### Lattice parameters a for a set of crystals of space group R32 that contain molybdenum

The table below lists the lattice parameters a of 7 crystals of space group R32 that contain molybdenum, calculated with PBEsol in Quantum ESPRESSO. You do not need a calculation for the mean atomic mass: it is determined by the formula alone.

\begin{tabular}{lrr}
\hline
crystal & a (Å) & mean atomic mass (u) \\
\hline
Ta5Mo3 & 7.317 & 149.1 \\
Hf3Mo3Sn2 & 7.505 & 132.6 \\
Al2W3Mo3 & 6.978 & 111.7 \\
Ru5Mo3 & 6.806 & 99.2 \\
Nb5Mo3 & 7.357 & 94.0 \\
Co5Mo3 & 6.364 & 72.8 \\
Mo3P2C & 5.400 & 60.3 \\
\hline
\end{tabular}

Of all crystals in the table, Hf3Mo3Sn2 has the largest lattice parameter a (7.505 Å), and Mo3P2C has the smallest lattice parameter a (5.400 Å). As a tendency, a crystal with a larger lattice parameter a also has a higher mean atomic mass. Nb5Mo3 and Al2W3Mo3 go against this tendency. The lattice parameter a is 7.357 Å for Nb5Mo3 and 6.978 Å for Al2W3Mo3, so it is larger for Nb5Mo3, but the mean atomic mass of Nb5Mo3 is lower: 94.0 u compared with 111.7 u. The lattice parameter a is practically the same for Ta5Mo3 (7.317 Å) and for Nb5Mo3 (7.357 Å). Even so, the mean atomic mass of Ta5Mo3 is 149.1 u and that of Nb5Mo3 is 94.0 u.